Calculations with r2SCAN+rVV10 in the unnamed code were carried out for 8 crystals that contain arsenic, and the resulting density, mean nearest-neighbour distance and effective electron mass are tabulated below. Unlike the other columns, the mean atomic mass is obtained from the formula alone and was not calculated.

```json
[
  {"crystal": "Al2AsP", "structure": "P3m1", "mean atomic mass (u)": 40, "density (g/cm³)": 3.08, "mean nearest-neighbour distance (Å)": 2.393, "electron mass (mₑ)": 0.32},
  {"crystal": "Ga2AsP", "structure": "P3m1", "mean atomic mass (u)": 61, "density (g/cm³)": 4.79, "mean nearest-neighbour distance (Å)": 2.380, "electron mass (mₑ)": 0.18},
  {"crystal": "Ga4As3P", "structure": "Amm2", "mean atomic mass (u)": 67, "density (g/cm³)": 5.07, "mean nearest-neighbour distance (Å)": 2.402, "electron mass (mₑ)": 0.09},
  {"crystal": "Ga4SbAsP2", "structure": "I-42m", "mean atomic mass (u)": 67, "density (g/cm³)": 4.94, "mean nearest-neighbour distance (Å)": 2.423, "electron mass (mₑ)": 0.11},
  {"crystal": "AlGa5As6", "structure": "R3", "mean atomic mass (u)": 69, "density (g/cm³)": 5.06, "mean nearest-neighbour distance (Å)": 2.443, "electron mass (mₑ)": 0.09},
  {"crystal": "Al2In4As5P", "structure": "P3m1", "mean atomic mass (u)": 77, "density (g/cm³)": 4.93, "mean nearest-neighbour distance (Å)": 2.517, "electron mass (mₑ)": 0.07},
  {"crystal": "In5As3P2", "structure": "R3m", "mean atomic mass (u)": 86, "density (g/cm³)": 5.29, "mean nearest-neighbour distance (Å)": 2.582, "electron mass (mₑ)": 0.03},
  {"crystal": "In4SbAsP2", "structure": "I-42m", "mean atomic mass (u)": 90, "density (g/cm³)": 5.27, "mean nearest-neighbour distance (Å)": 2.612, "electron mass (mₑ)": 0.03}
]
```

A tendency can be seen in the table: where the mean atomic mass is higher, the mean nearest-neighbour distance is usually larger too. An exception to this is found in Ga2AsP and Al2AsP. The mean atomic mass of Ga2AsP is higher (61 u against 40 u), yet its mean nearest-neighbour distance is smaller, at 2.380 Å compared with 2.393 Å. The largest mean nearest-neighbour distance in the table is found for In4SbAsP2, at 2.612 Å, and the smallest mean nearest-neighbour distance for Ga2AsP, at 2.380 Å.

Whether all of these crystals can actually be made is not shown by calculations of this kind, and some exist only on paper.